Results for crystals that contain titanium: formation energy, minimum optical phonon frequency and shear modulus

The table lists formation energy, minimum optical phonon frequency and shear modulus for 12 crystals that contain titanium, calculated with PET-OMat-S in UPET.

```
crystal,structure,formation energy (eV/atom),min. optical phonon at Γ (cm⁻¹),shear modulus (GPa)
Zr5TiN6,Pmmm,-1.783,116.67,130
Ti7C2N5,C2/m,-1.549,180.15,177
HfTi4C2N3,Imm2,-1.453,133.04,174
Ti5C2N3,I4/mmm,-1.449,168.67,180
Ti2RuSi2,P4/mbm,-0.798,88.44,94
Hf2Ti3B2C3,Cm,-0.650,153.60,123
Ti3WSi4,Pm,-0.585,141.45,97
TiNbSi3Ge,C2,-0.492,149.67,106
Ti3VSi8,Cm,-0.490,148.30,91
TiNbAl6,P4/mmm,-0.405,146.70,87
TiAl4Ni,Amm2,-0.382,123.79,69
Ti2GaFe3,P6_3/mmc,-0.355,87.49,69
```

Sorting by shear modulus roughly reverses the order by formation energy: the higher the shear modulus, the lower the formation energy, on the whole. Exceptions exist, among them Ti5C2N3 and Zr5TiN6. The shear modulus of Ti5C2N3 is higher (180 GPa versus 130 GPa), while its formation energy is higher (−1.449 eV/atom versus −1.783 eV/atom). Of the crystals listed, 4 contain nitrogen. Their mean shear modulus is 165 GPa, that of the others 92 GPa. The calculations say nothing about whether all these crystals can be made, and some of them are known only on paper.